The maximum shift of a host atom, defect formation energy and outward shift of the neighbours of zinc vacancies

The table below lists the maximum shift of a host atom, defect formation energy and outward shift of the neighbours of 10 zinc vacancies, all calculated with MACE-MPA-0 in MACE 0.3.16.

```
crystal      crystal structure                                                                  defect  max. shift of a host atom (Å)  defect formation energy (eV)  mean outward shift of neighbours (Å)
MgZnO2                    R-3m  Zn vacancy, −1.6% biaxial strain in the (0001) plane, cell of 27 atoms                           0.12                          3.61                                 0.115
MgZn3HgS5                  R3m                              Zn vacancy (site 3 of 3), cell of 29 atoms                           0.15                          3.61                                 0.004
Zn3Ag3Ge2                 Pmm2                              Zn vacancy (site 2 of 2), cell of 31 atoms                           0.15                          0.08                                −0.052
Zn4HgTe5                   R3m                              Zn vacancy (site 4 of 4), cell of 29 atoms                           0.16                          1.85                                −0.073
Zn2HgS3                 P6_3mc                              Zn vacancy (site 1 of 2), cell of 35 atoms                           0.18                          3.38                                 0.017
Mg2Zn3O5                  Imm2                              Zn vacancy (site 1 of 2), cell of 29 atoms                           0.23                          4.53                                 0.215
ZnSiO3                    C2/m                                            Zn vacancy, cell of 29 atoms                           0.29                          5.24                                 0.130
Zn4CdO5                    R3m                              Zn vacancy (site 3 of 4), cell of 29 atoms                           0.31                          5.16                                 0.272
Zn4Cd3HgSe8                R3m                              Zn vacancy (site 2 of 2), cell of 31 atoms                           0.32                          2.20                                −0.070
MgZn3O4                   P3m1                              Zn vacancy (site 1 of 3), cell of 31 atoms                           0.36                          4.43                                 0.156
```

The largest outward shift of the neighbours in the table belongs to the Zn vacancy in Zn4CdO5, at 0.272 Å, and the smallest to the Zn vacancy in Zn4HgTe5, at −0.073 Å. As a general trend, a crystal with a larger outward shift of the neighbours tends to have a higher defect formation energy too. Compare the Zn vacancy in Mg2Zn3O5 with the Zn vacancy in ZnSiO3. The outward shift of the neighbours is 0.215 Å for the Zn vacancy in Mg2Zn3O5 and 0.130 Å for the Zn vacancy in ZnSiO3, so the Zn vacancy in Mg2Zn3O5 has the larger outward shift of the neighbours, but its defect formation energy is lower: 4.53 eV against 5.24 eV. The mean outward shift of the neighbours is 0.178 Å among the 5 crystals that contain oxygen and −0.035 Å among those that do not. Here the defects carry no charge, and the energies assume that atoms are exchanged with the pure elements.